Table of net spin moment per atom and density of states near the Fermi level for crystals of space group F-43m

Calculated values, WC in FLEUR MaX-R8.1: net spin moment per atom and density of states near the Fermi level for 12 crystals of space group F-43m, one row per crystal. Geometries: relaxed earlier with PBEsol, then kept fixed for these calculations.

| crystal | net moment per atom (μB) | DOS within 0.2 eV of the Fermi level (states/eV per atom) |
|---|---|---|
| Fe2CoGe | 1.251 | 0.5 |
| MnCoRuSi | 1.000 | 0.5 |
| GdInPt4 | 1.160 | 0.6 |
| CoCuAgSn | 0.134 | 0.7 |
| GdMgIr4 | 1.154 | 0.9 |
| AlCoNiRu | 0.442 | 1.0 |
| GdMgFe4 | 2.337 | 1.2 |
| AlNiRhRu | 0.135 | 1.3 |
| AlCo4W | 0.000 | 1.4 |
| TiNbCo4 | 0.000 | 1.5 |
| NbCo4W | 0.000 | 1.7 |
| TiCo4W | 0.000 | 1.7 |

- I see a tendency for the density of states near the Fermi level to be lower where the net spin moment per atom is larger.
- I note GdMgFe4 as an exception. Against MnCoRuSi, it has the larger net spin moment per atom (2.337 μB against 1.000 μB), while its density of states near the Fermi level is higher (1.2 states/eV per atom against 0.5 states/eV per atom).
- The 3 crystals that contain gadolinium have a mean net spin moment per atom of 1.550 μB, the others one of 0.329 μB.
- For CoCuAgSn and AlNiRhRu the net spin moment per atom is almost the same (0.134 μB, 0.135 μB). The density of states near the Fermi level is not: 0.7 states/eV per atom for CoCuAgSn, 1.3 states/eV per atom for AlNiRhRu.